## Films that contain silicon compared by band gap, surface energy, mean nearest-neighbour distance and ionisation energy

Here are 16 films that contain silicon with their band gap, surface energy, mean nearest-neighbour distance and ionisation energy. The values come from PBEsol calculations run in VASP.

```
crystal         crystal structure    film  band gap (eV)  surface energy (J/m²)  mean nearest-neighbour distance (Å)  ionisation energy (eV)
SrCaSi(001)                  Pnma  18.0 Å            0.3                   0.71                                 3.04                   2.519
Y3Si2I(11-20)               P-3m1   4.1 Å            0.4                   1.09                                 2.74                   3.747
Mg6SiGe2(001)                Immm  13.5 Å            0.3                   0.86                                 2.72                   3.922
NbSi3C4(11-20)                R3m   6.3 Å            0.2                   2.34                                 1.84                   4.577
CuSi2N3(110)               Cmc2_1   9.5 Å            2.2                   1.60                                 1.74                   4.743
Cu2SiSeS2(010)               Imm2   5.5 Å            0.7                   0.39                                 2.17                   4.862
Si2GeC(100)                Pmn2_1   6.8 Å            0.3                   1.26                                 1.98                   4.896
MgSiN2(11-20)                P3m1   6.2 Å            1.9                   1.09                                 1.76                   4.966
CdSiN2(11-20)                 R3m   4.7 Å            0.5                   0.90                                 1.81                   5.213
ZnSiN2(11-20)                P3m1   7.6 Å            1.1                   1.21                                 1.77                   5.247
Zn2SiO4(010)                 Pbam   9.4 Å            2.0                   0.99                                 1.83                   5.686
LiInSi2O6(001)               C2/c  10.1 Å            1.6                   1.31                                 1.69                   6.073
Si2CN4(100)                  Aea2   5.5 Å            3.6                   1.34                                 1.46                   6.467
Si2N2O(110)                Cmc2_1   9.4 Å            3.6                   1.95                                 1.66                   6.736
SnSiO4(100)               P-42_1m   6.7 Å            1.9                   1.07                                 1.79                   7.720
SiO2(100)                  Pna2_1   5.1 Å            5.7                   0.71                                 1.62                   8.419
```

As a rule, a larger mean nearest-neighbour distance goes along with a lower ionisation energy in this table, though it doesn't hold for every pair. It doesn't hold for Zn2SiO4(010) and CuSi2N3(110). With 1.83 Å against 1.74 Å, Zn2SiO4(010) has the larger mean nearest-neighbour distance of the two, yet its ionisation energy (5.686 eV) is higher than that of CuSi2N3(110) (4.743 eV). The same thing happens with SnSiO4(100) and LiInSi2O6(001). The mean nearest-neighbour distance of SnSiO4(100) is larger than that of LiInSi2O6(001) (1.79 Å vs. 1.69 Å), yet its ionisation energy is higher (7.720 eV vs. 6.073 eV). Compare CdSiN2(11-20) (mean nearest-neighbour distance 1.81 Å, ionisation energy 5.213 eV) with SnSiO4(100) (mean nearest-neighbour distance 1.79 Å, ionisation energy 7.720 eV): close in the first, clearly apart in the second. Averaged over the 5 crystals that contain oxygen, the ionisation energy is 6.927 eV, compared with 4.651 eV for the others. SiO2(100) has the highest ionisation energy in the table (8.419 eV), and SrCaSi(001) has the lowest ionisation energy (2.519 eV).